# Calculated Fermi velocity, maximum atomic spin moment and density of states near the Fermi level for crystals of space group P-3m1

Listed below are 11 crystals of space group P-3m1 with their Fermi velocity, maximum atomic spin moment and density of states near the Fermi level. All values were calculated with PBEsol in GPAW 26.7.0.

| crystal | mean Fermi velocity (×10⁵ m/s) | max. spin moment of an atom (μB) | DOS within 0.2 eV of the Fermi level (states/eV per atom) |
|---|---|---|---|
| VCrSe2 | 2.3 | 2.816 | 0.992 |
| VFeAs2 | 2.2 | 1.386 | 0.928 |
| MnFeTe2 | 3.3 | 3.284 | 0.602 |
| CrPtSb2 | 5.1 | 2.860 | 0.612 |
| VMnP2 | 2.5 | 1.365 | 0.738 |
| NiCu | 2.6 | 0.468 | 1.131 |
| Fe2N | 2.6 | 1.654 | 1.069 |
| MnZnSe2 | 3.3 | 4.055 | 0.332 |
| CrPdSb2 | 5.1 | 2.712 | 0.670 |
| MnMoP2 | 3.9 | 1.480 | 0.474 |
| Co2W | 2.8 | 1.245 | 1.345 |

- Of all crystals listed, Co2W has the highest density of states near the Fermi level, at 1.345 states/eV per atom, and MnZnSe2 the lowest, at 0.332 states/eV per atom.
- Where the density of states near the Fermi level is higher, the maximum atomic spin moment is mostly smaller.
- An exception is seen with VCrSe2 and MnMoP2: VCrSe2 has the higher density of states near the Fermi level (0.992 states/eV per atom against 0.474 states/eV per atom), yet its maximum atomic spin moment (2.816 μB) is larger than that of MnMoP2 (1.480 μB).
- Another case of this kind is given by Fe2N and VMnP2. The density of states near the Fermi level of Fe2N is higher, at 1.069 states/eV per atom against 0.738 states/eV per atom, but the maximum atomic spin moment of Fe2N is larger, with 1.654 μB compared with 1.365 μB for VMnP2.
- For the 4 crystals that contain manganese, the mean density of states near the Fermi level is 0.536 states/eV per atom. For the remaining ones, it is 0.964 states/eV per atom.